We calculated the mean nearest-neighbour distance, bulk modulus, elastic constant C33 and density of states near the Fermi level of 8 crystals of space group I4mm with PBE, using the unnamed plane-wave code. The table shows the results.

| crystal | mean nearest-neighbour distance (Å) | bulk modulus (GPa) | C33 (GPa) | DOS within 0.2 eV of the Fermi level (states/eV per atom) |
|---|---|---|---|---|
| La4BiSb | 3.35 | 48.9 | 100.7 | 1.4 |
| CuAg2Mo2 | 2.69 | 164.1 | 200.7 | 0.8 |
| LaAl3Pt | 2.64 | 91.8 | 151.3 | 0.5 |
| LaAl3Pd | 2.65 | 85.0 | 133.8 | 0.5 |
| HfPdBi | 2.92 | 85.1 | 94.1 | 0.5 |
| YTaGa6 | 2.83 | 83.5 | 122.4 | 0.3 |
| AlCuAg | 2.62 | 110.6 | 135.3 | 0.2 |
| WSiGe | 2.65 | 193.4 | 414.3 | 0.2 |

Among these crystals, the bulk modulus is highest for WSiGe (193.4 GPa) and lowest for La4BiSb (48.9 GPa). As a tendency, the elastic constant C33 increases with the bulk modulus, so crystals with a higher bulk modulus mostly show a higher elastic constant C33. HfPdBi and YTaGa6 break the pattern. The bulk modulus is 85.1 GPa for HfPdBi and 83.5 GPa for YTaGa6, yet the elastic constant C33 of HfPdBi, 94.1 GPa, is lower than the 122.4 GPa of YTaGa6. Grouping the crystals shows that the 3 which contain lanthanum reach a mean bulk modulus of 75.2 GPa, against 127.3 GPa for the others.